A data brief on crystals that contain niobium: minimum optical phonon frequency, Young's modulus and density of states near the Fermi level

Listed here are 14 crystals that contain niobium together with their minimum optical phonon frequency, Young's modulus and density of states near the Fermi level. The values come from LDA calculations run in SIESTA.

| crystal | structure | min. optical phonon at Γ (cm⁻¹) | Young's modulus (GPa) | DOS within 0.2 eV of the Fermi level (states/eV per atom) |
|---|---|---|---|---|
| NbN | WC type | 540.82 | 578.0 | 0.123 |
| NbNiSi | half-Heusler | 271.69 | 219.9 | 0.919 |
| NbVN2 | P-3m1 | 249.22 | 540.6 | 0.435 |
| TiNbMo2 | C2/m | 174.15 | 174.9 | 1.062 |
| NbW | Cmmm | 171.27 | 249.3 | 0.572 |
| NbNiPt | Imm2 | 143.64 | 247.4 | 0.674 |
| BaNbO3 | cubic perovskite | 140.82 | 272.5 | 0.232 |
| Nb3W | P2/m | 138.87 | 128.5 | 1.016 |
| SrNbO3 | cubic perovskite | 102.22 | 250.1 | 0.227 |
| BaSrNb2O6 | P4/mmm | 88.54 | 267.3 | 0.237 |
| TaNbSi2 | P4/mmm | 45.91 | 182.4 | 0.624 |
| NbInS4 | R-3m | −29.22 | 96.7 | 0.485 |
| TaNbGe2 | P4/mmm | −44.45 | 172.9 | 0.669 |
| Sr2TiNbO6 | P4/mmm | −69.46 | 289.6 | 0.180 |

On the whole, the density of states near the Fermi level and the Young's modulus move in opposite directions: a higher density of states near the Fermi level mostly goes with a lower Young's modulus. Compare NbNiSi with NbInS4: the density of states near the Fermi level is 0.919 states/eV per atom for NbNiSi and 0.485 states/eV per atom for NbInS4, so NbNiSi has the higher density of states near the Fermi level. Its Young's modulus, however, is higher, 219.9 GPa against 96.7 GPa. Among these crystals, NbN has the highest Young's modulus (578.0 GPa) and NbInS4 the lowest (96.7 GPa).

Imaginary phonon frequencies are given here as negative values. A structure with one or more of them is not stable in this form.